# Crystals of two elements compared by minimum direct gaps

VASP calculations with HSEsol gave the minimum direct gaps of the 9 crystals of two elements in the table. The calculations use structures relaxed previously with PBE. The mean atomic mass follows directly from each formula and is not an output of the calculations.

```
crystal  structure  mean atomic mass (u)  minimum direct gap (eV)
CdTe      wurtzite                   120                     1.30
CdSe      wurtzite                    96                     1.36
GeSe2        I-42d                    77                     2.51
CdS      rock salt                    72                     2.50
CdS       wurtzite                    72                     2.01
In2S3         R-3c                    65                     1.33
GaN       wurtzite                    42                     2.93
SiC         P6_3mc                    20                     4.34
SiO2        P3_221                    20                     7.64
```

The minimum direct gap is largest for SiO2 (7.64 eV) and smallest for CdTe (1.30 eV). Sorting by minimum direct gap roughly reverses the order by mean atomic mass, with lower mean atomic masses mostly among crystals of larger minimum direct gap. The tendency fails for GeSe2 compared with In2S3. Its minimum direct gap is larger (2.51 eV against 1.33 eV), but its mean atomic mass is higher (77 u against 65 u).